# Crystals that contain nitrogen: calculated band gaps

Listed below are 14 crystals that contain nitrogen together with their band gaps. These values were obtained from calculations with LDA performed in SIESTA 5.4.2. The crystal structures had been relaxed beforehand with r2SCAN. The mean atomic mass given in the table was not a result of the calculations but followed directly from the chemical formula.

```
crystal	mean atomic mass (u)	band gap (eV)
ScAl5N6 (P-4m2)	21.99	2.542
Si2PN3 (P2_1)	21.53	1.974
InAlN2 (Pna2_1)	42.45	1.754
Sc3Si2N3O4 (I-4m2)	24.75	1.366
Y2Sc3Al3N8 (Cm)	31.61	0.802
Al6As5N (P31m)	45.88	0.773
Ge2PN3 (P2_1)	36.38	0.708
Sc3In4BN8 (P3m1)	44.81	0.563
VWCN (P3m1)	65.20	0.000
ZnGeN2 (Ima2)	41.51	0.000
Ta3Nb3C2N (P3)	95.51	0.000
ZrHf3CN3 (Amm2)	85.09	0.000
Hf2NbN3 (Cmcm)	81.98	0.000
Sn2PN3 (P2_1)	51.74	0.000
```

In most cases, a higher mean atomic mass was accompanied by a smaller band gap. This did not hold for Al6As5N and ZnGeN2. The mean atomic mass of Al6As5N, 45.88 u, exceeded that of ZnGeN2, 41.51 u, but the band gap of Al6As5N was larger, at 0.773 eV against 0.000 eV. InAlN2 and Y2Sc3Al3N8 also departed from the tendency: the mean atomic mass of InAlN2 was higher (42.45 u compared with 31.61 u), but its band gap (1.754 eV) was larger than the band gap of Y2Sc3Al3N8 (0.802 eV). Separating the 4 crystals that contain aluminium from the others gave a mean band gap of 1.468 eV for the former and 0.461 eV for the latter. The band gap decreased steadily down the group in the series Si2PN3 1.974 eV, Ge2PN3 0.708 eV, Sn2PN3 0.000 eV.